Below are 17 crystals of three elements. Their formation energy and maximum atomic spin moment come from PBE+U calculations carried out in VASP. The mean atomic mass needs no calculation beyond the formula itself.

\begin{tabular}{lrrr}
\hline
crystal & mean atomic mass (u) & formation energy (eV/atom) & max. spin moment of an atom (μB) \\
\hline
Gd3Au3As4 (I-43d) & 136.23 & -0.82 & 6.90 \\
Gd3Cd6Ag2 (Im-3m) & 123.81 & -0.19 & 7.12 \\
Eu4MgRh (F-43m) & 122.51 & -0.21 & 6.82 \\
V2Sb3O8 (C2/c) & 45.78 & -2.03 & 1.55 \\
Rb2MnO3 (Cmce) & 45.65 & -1.79 & 3.12 \\
EuCoC4 (Pbam) & 43.16 & 0.67 & 6.82 \\
Sr3V2O6 (C2/m) & 41.89 & -2.85 & 1.84 \\
Mn7PbO12 (Im-3) & 39.19 & -1.92 & 4.01 \\
CdFe6O8 (I4/m) & 38.36 & -1.34 & 4.17 \\
Co3BiF12 (Im-3m) & 38.36 & -2.28 & 3.27 \\
BaMn4O8 (I4/m) & 37.31 & -2.13 & 3.68 \\
NbCoO4 (C2/m) & 35.97 & -2.28 & 0.00 \\
Sr2Cr3O8 (C2/m) & 35.32 & -2.49 & 2.23 \\
MnFe4O8 (C2/m) & 31.25 & -1.51 & 4.54 \\
CaMn4O7 (C2/c) & 30.99 & -2.10 & 3.99 \\
Cr3CoO7 (R-3) & 29.72 & -1.84 & 2.75 \\
Co2S3O8 (C2/c) & 26.31 & -1.50 & 2.74 \\
\hline
\end{tabular}

Comparing any two crystals, the one with the larger maximum atomic spin moment usually has the higher formation energy too. For CaMn4O7 and Co2S3O8, the maximum atomic spin moment is 3.99 μB and 2.74 μB, and the formation energy is -2.10 eV/atom and -1.50 eV/atom. Here the crystal with the larger maximum atomic spin moment has the lower formation energy, against the tendency. Gd3Au3As4 and EuCoC4 show that a similar maximum atomic spin moment need not mean a similar formation energy. The maximum atomic spin moments are 6.90 μB and 6.82 μB, the formation energies -0.82 eV/atom and 0.67 eV/atom. The largest maximum atomic spin moment belongs to Gd3Cd6Ag2, at 7.12 μB. The smallest belongs to NbCoO4, at 0.00 μB.